Calculations with PET-OMAD-S in UPET 0.3.1 supply the transverse speed of sound, mean nearest-neighbour distance and Young's modulus of the 10 crystals that contain hydrogen shown below.

| crystal | structure | transverse speed of sound (km/s) | mean nearest-neighbour distance (Å) | Young's modulus (GPa) |
|---|---|---|---|---|
| CsK3H4 | Pm-3m | 2.0 | 2.91 | 18 |
| Cs2HF | P4/mmm | 1.5 | 3.01 | 23 |
| NaHF2 | R-3m | 2.3 | 1.44 | 30 |
| Na4H3Cl | Pm-3m | 3.2 | 2.59 | 40 |
| Na4H3F | Pm-3m | 3.7 | 2.37 | 56 |
| TiNbH4 | P4/mmm | 2.0 | 1.92 | 65 |
| SrGaSnH | P3m1 | 2.3 | 2.18 | 68 |
| Sr2RuH6 | Fm-3m | 2.6 | 1.92 | 75 |
| Ca2ZnH6 | I4/mmm | 3.5 | 1.96 | 86 |
| LiNiH2 | P4/mmm | 4.5 | 1.80 | 223 |

The values of transverse speed of sound lie between 1.5 km/s, found for Cs2HF, and 4.5 km/s, found for LiNiH2. As a rule, the transverse speed of sound and the Young's modulus rise together in this table, although individual crystals may depart from this. The tendency does not hold for Na4H3F and Sr2RuH6. With a transverse speed of sound of 3.7 km/s, Na4H3F lies above Sr2RuH6 at 2.6 km/s, yet the Young's modulus of Na4H3F is lower, with 56 GPa against 75 GPa.